We calculated the volume per atom, effective hole mass and effective electron mass of 7 crystals that contain sulfur with rev-vdW-DF2, using VASP 6.6.1, and the results are collected in the following table.

```
crystal     structure  volume per atom (Å³)  hole mass (mₑ)  electron mass (mₑ)
Mo4Te3Se4S         Pm                22.011             1.4                 0.6
VReW2S8          Imm2                17.581             0.8                 0.8
Ag2C2SN2O          Pm                17.206             0.8                 0.8
GaBS2           P-6m2                17.261             0.8                 0.5
Ge4Se3S          P2_1                22.803             0.4                 0.2
PbSnS2         P2_1/m                25.580             0.3                 0.3
Ga4Se3S            Cm                24.101             0.2                 0.1
```

The volume per atom tends to be smaller where the effective electron mass is larger, although the trend is not strict. Not all crystals follow this pattern. The effective electron mass is larger for Mo4Te3Se4S (0.6 mₑ) than for GaBS2 (0.5 mₑ), whereas the volume per atom of Mo4Te3Se4S (22.011 Å³) is larger than that of GaBS2 (17.261 Å³). The 3 crystals that contain selenium have a mean volume per atom of 22.972 Å³, compared with 19.407 Å³ for the remainder.